For 7 crystals that contain potassium, band gap and mean nearest-neighbour distance were calculated with PBE, using SIESTA 5.4.2.

```
crystal            band gap (eV)  mean nearest-neighbour distance (Å)
KAlSiO4 (P6_3)              4.51                               1.8494
K2ZrAlBO6 (R3m)             3.48                               1.8334
RbKNb2O6 (Amm2)             1.42                               2.1083
K2PtC2 (P-3m1)              0.97                               2.1363
KNbSe2 (P6_3/mmc)           0.71                               2.8040
CsKCr4As4 (C2/m)            0.00                               2.6318
K2MoCl6 (Fm-3m)             0.00                               2.6343
```

Where the mean nearest-neighbour distance is larger, the band gap is usually smaller. Compare KNbSe2 and CsKCr4As4: the mean nearest-neighbour distance is larger for KNbSe2 (2.8040 Å, against 2.6318 Å), but the band gap is larger (0.71 eV, against 0.00 eV). The mean nearest-neighbour distance is largest for KNbSe2, at 2.8040 Å, and smallest for K2ZrAlBO6, at 1.8334 Å.

PBE tends to give band gaps smaller than those measured.